GPAW was used to calculate the gap between filled and empty levels, maximum shift of a host atom and defect formation energy of 18 point defects in crystals that contain oxygen with PBE, and the results were entered in the table.

```json
[
  {"crystal": "YTaO4", "crystal structure": "P2/c", "defect": "O vacancy (3-fold site), cell of 23 atoms", "gap between filled and empty levels (eV)": 1.023, "max. shift of a host atom (Å)": 0.21, "defect formation energy (eV)": 6.5},
  {"crystal": "La5YO9", "crystal structure": "P3m1", "defect": "O vacancy (site 2 of 9), cell of 44 atoms", "gap between filled and empty levels (eV)": 0.487, "max. shift of a host atom (Å)": 0.09, "defect formation energy (eV)": 6.4},
  {"crystal": "HfTiO4", "crystal structure": "P2_1/m", "defect": "O vacancy (2-fold site), cell of 23 atoms", "gap between filled and empty levels (eV)": 0.305, "max. shift of a host atom (Å)": 0.28, "defect formation energy (eV)": 5.5},
  {"crystal": "GeO2", "crystal structure": "Pa-3", "defect": "O interstitial, cell of 25 atoms", "gap between filled and empty levels (eV)": 0.836, "max. shift of a host atom (Å)": 0.57, "defect formation energy (eV)": 4.9},
  {"crystal": "KCaCO3F", "crystal structure": "P-6m2", "defect": "O vacancy, cell of 27 atoms", "gap between filled and empty levels (eV)": 3.261, "max. shift of a host atom (Å)": 0.24, "defect formation energy (eV)": 4.6},
  {"crystal": "Hf3GeO8", "crystal structure": "P-43m", "defect": "O vacancy (4-fold site), cell of 23 atoms", "gap between filled and empty levels (eV)": 3.083, "max. shift of a host atom (Å)": 0.32, "defect formation energy (eV)": 4.0},
  {"crystal": "NaScO2", "crystal structure": "R-3m", "defect": "Na vacancy, cell of 27 atoms", "gap between filled and empty levels (eV)": 0.000, "max. shift of a host atom (Å)": 0.07, "defect formation energy (eV)": 3.8},
  {"crystal": "MgZnO2", "crystal structure": "Pmn2_1", "defect": "Zn interstitial, cell of 33 atoms", "gap between filled and empty levels (eV)": 1.373, "max. shift of a host atom (Å)": 1.07, "defect formation energy (eV)": 3.6},
  {"crystal": "Y2SeO2", "crystal structure": "P-3m1", "defect": "Cu interstitial, cell of 31 atoms", "gap between filled and empty levels (eV)": 0.000, "max. shift of a host atom (Å)": 0.23, "defect formation energy (eV)": 3.0},
  {"crystal": "CaCdH4O4", "crystal structure": "–", "defect": "H vacancy (site 2 of 2), sheet, cell of 19 atoms", "gap between filled and empty levels (eV)": 0.503, "max. shift of a host atom (Å)": 0.16, "defect formation energy (eV)": 2.9},
  {"crystal": "Al3InO6", "crystal structure": "R3", "defect": "O interstitial, cell of 41 atoms", "gap between filled and empty levels (eV)": 3.012, "max. shift of a host atom (Å)": 0.66, "defect formation energy (eV)": 2.7},
  {"crystal": "PdSeO3", "crystal structure": "–", "defect": "O vacancy (3-fold site), sheet, cell of 19 atoms", "gap between filled and empty levels (eV)": 0.874, "max. shift of a host atom (Å)": 0.40, "defect formation energy (eV)": 2.0},
  {"crystal": "Bi2SeO2", "crystal structure": "I4/mmm", "defect": "Cu interstitial, cell of 26 atoms", "gap between filled and empty levels (eV)": 0.000, "max. shift of a host atom (Å)": 0.31, "defect formation energy (eV)": 1.5},
  {"crystal": "GeSnO4", "crystal structure": "Cmmm", "defect": "F interstitial, cell of 25 atoms", "gap between filled and empty levels (eV)": 1.029, "max. shift of a host atom (Å)": 0.92, "defect formation energy (eV)": 1.5},
  {"crystal": "ZnCdGe2O6", "crystal structure": "R3", "defect": "Cd-on-Zn antisite, cell of 40 atoms", "gap between filled and empty levels (eV)": 1.726, "max. shift of a host atom (Å)": 0.12, "defect formation energy (eV)": 0.6},
  {"crystal": "ScIn3O6", "crystal structure": "R3", "defect": "Sc interstitial, cell of 31 atoms", "gap between filled and empty levels (eV)": 0.000, "max. shift of a host atom (Å)": 0.75, "defect formation energy (eV)": 0.1},
  {"crystal": "ZrHfTi2O8", "crystal structure": "Pm", "defect": "Hf-on-Ti antisite (site 1 of 2), cell of 24 atoms", "gap between filled and empty levels (eV)": 3.459, "max. shift of a host atom (Å)": 0.43, "defect formation energy (eV)": -0.9},
  {"crystal": "Mg2ZnO3", "crystal structure": "P-3m1", "defect": "Mg-on-Zn antisite, cell of 24 atoms", "gap between filled and empty levels (eV)": 3.138, "max. shift of a host atom (Å)": 0.02, "defect formation energy (eV)": -2.8}
]
```

No crystal in the table exceeded the Zn interstitial in MgZnO2 in maximum shift of a host atom, which came to 1.07 Å, and none fell below the Mg-on-Zn antisite in Mg2ZnO3, at 0.02 Å. Sorting the crystals by maximum shift of a host atom left their values of defect formation energy without any clear pattern. Only neutral defects were considered, and the energies assumed exchange of atoms with the pure elements.